Calculated values of work function and density of states near the Fermi level follow for 18 films with (001) faces. Method: PBEsol. Program: GPAW.

```
crystal            crystal structure                     film  work function (eV)  DOS within 0.2 eV of the Fermi level (states/eV per atom)
NiCu(001)                       C2/m                    3.8 Å               5.167                                                       1.77
CoIr2(001)                      C2/c                    4.3 Å               5.407                                                       1.62
Hf2Au(001)                         –  12 Å, Hf at the surface               4.127                                                       1.40
Mo(001)                            –   8 Å, Mo at the surface               4.067                                                       1.39
Co3Cu2(001)                     C2/m                   11.8 Å               4.470                                                       1.03
Ir(001)                            –  10 Å, Ir at the surface               5.692                                                       1.01
Ta3Si2Ge4(001)                    C2                    6.7 Å               4.340                                                       0.89
FeB(001)                        Cmcm                    4.4 Å               5.086                                                       0.86
TiSi2(001)                         –   8 Å, Ti at the surface               3.776                                                       0.78
Ba2BiSb2(001)                   Immm                    5.0 Å               1.706                                                       0.73
Ta2VC3(001)                     Immm                    4.6 Å               4.260                                                       0.72
In(001)                            –  11 Å, In at the surface               4.112                                                       0.55
Mg3Al4Tl2Cu3(001)                  –  11 Å, Tl at the surface               4.150                                                       0.46
Ni3IrSi4(001)                      –   9 Å, Ir at the surface               4.888                                                       0.42
Al9Rh2(001)                        –   9 Å, Al at the surface               4.434                                                       0.39
Cu(001)                          fcc                    5.3 Å               4.758                                                       0.32
PdPtSiGe(001)                 P2_1/m                   18.2 Å               4.566                                                       0.28
Hf3Ti2C5(001)                      –  12 Å, Ti at the surface               4.911                                                       0.18
```

In this set, the work function does not follow the density of states near the Fermi level in any clear way. Taking the 3 crystals that contain iridium, the work function averages 5.329 eV, against 4.262 eV for the remainder.

Ba2BiSb2(001) (0.73 states/eV per atom) and Ta2VC3(001) (0.72 states/eV per atom) are close in density of states near the Fermi level, yet their work function values, 1.706 eV and 4.260 eV, differ clearly. Of the crystals listed, Ir(001) has the largest work function (5.692 eV). The smallest belongs to Ba2BiSb2(001) (1.706 eV).